# Calculated electron affinity and minimum direct gap of films that contain lead

This table summarizes calculated values of electron affinity and minimum direct gap for 11 films that contain lead. Each value comes from HSE06, as implemented in VASP. The structures used here had previously been relaxed with PBEsol.

| crystal | crystal structure | film | electron affinity (eV) | minimum direct gap (eV) |
|---|---|---|---|---|
| SnPb2Te2Se(10-10) | P-3m1 | 15.4 Å | 3.820 | 0.8 |
| PbTe(001) | rock salt | 9.7 Å | 3.536 | 1.2 |
| Pb6SeS5(10-10) | P-3m1 | 10.9 Å | 3.854 | 1.3 |
| Pb2SeS(100) | P4/nmm | 6.4 Å | 3.762 | 1.5 |
| Pb2TeSe(11-20) | R-3m | 4.4 Å | 3.216 | 1.9 |
| SnPb4Se5(010) | R-3m | 4.3 Å | 3.120 | 2.0 |
| Pb3TeSeS(100) | I4mm | 4.4 Å | 3.257 | 2.0 |
| SnPbSeS(11-20) | R3m | 4.2 Å | 3.172 | 2.0 |
| CdPbS2(100) | Pmn2_1 | 7.7 Å | 3.279 | 2.4 |
| CdPb3S4(11-20) | R-3m | 4.1 Å | 2.744 | 2.9 |
| PbCl2(110) | fluorite | 4.9 Å | 2.909 | 5.0 |

Crystals with a larger minimum direct gap tend to have a smaller electron affinity. An example of an exception is provided by CdPbS2(100) and Pb2TeSe(11-20). The minimum direct gap is larger for CdPbS2(100) (2.4 eV) than for Pb2TeSe(11-20) (1.9 eV), but the electron affinity is larger for CdPbS2(100), at 3.279 eV against 3.216 eV. Of all entries, Pb6SeS5(10-10) shows the largest electron affinity and CdPb3S4(11-20) the smallest.